### Change in volume per atom and distance to the site's neighbours of point defects in crystals that contain tin

For 18 point defects in crystals that contain tin, the change in volume per atom and distance to the site's neighbours were calculated with PET-OMAD-S using UPET, and the results are given below.

```
crystal	crystal structure	defect	change in volume (%)	mean distance to neighbours (Å)
KSnO3	P4mm	25% Pb	2.38	2.126
Si5Ge2SnC4	P3m1	Al-doped, cell of 36 atoms	0.39	2.108
Si4SnC5	P3m1	B-doped, cell of 40 atoms	1.09	1.949
Ni2AgSn	R-3m	12.5% Cu, +1.6% biaxial strain in the (111) plane	-0.48	2.549
Si5SnC6	P31m	N-doped, cell of 36 atoms	-0.51	1.947
Si4Ge3Sn	P3m1	25% Al	3.46	2.472
Ni3Au3Sn2	R-3m	16.7% Zn	-1.92	2.615
GaCuSn2O6	R3	Hg-doped, cell of 40 atoms	2.19	2.367
Li3Ag3Sn2	Pmmm	16.7% Zn	-1.44	2.876
Zr2SnC	P6_3/mmc	6.25% Sc	0.03	2.302
SnO2	rutile	25% Ge	36.03	2.535
ZnSnAs2	I-42d	12.5% S	-0.43	2.532
SiGeSn2	R-3m	25% Ga	-0.44	2.631
Sn	I4_1/amd	12.5% Al	-4.06	2.932
Sn3Pb3Te4Se2	C2/m	11.1% In	-0.32	3.083
SiGe2Sn3	P3m1	12.5% P	-0.29	2.623
SnPb3S4	P4/mmm	12.5% Bi	3.50	3.027
GeSn	zinc blende	Ga-doped, cell of 32 atoms	-1.53	2.466
```

When the crystals are ordered by distance to the site's neighbours, the values of the change in volume per atom show no clear trend. Among the listed crystals, the distance to the site's neighbours of Sn3Pb3Te4Se2 with 11.1% In is largest and that of N-doped Si5SnC6 is smallest, with 3.083 Å and 1.947 Å respectively.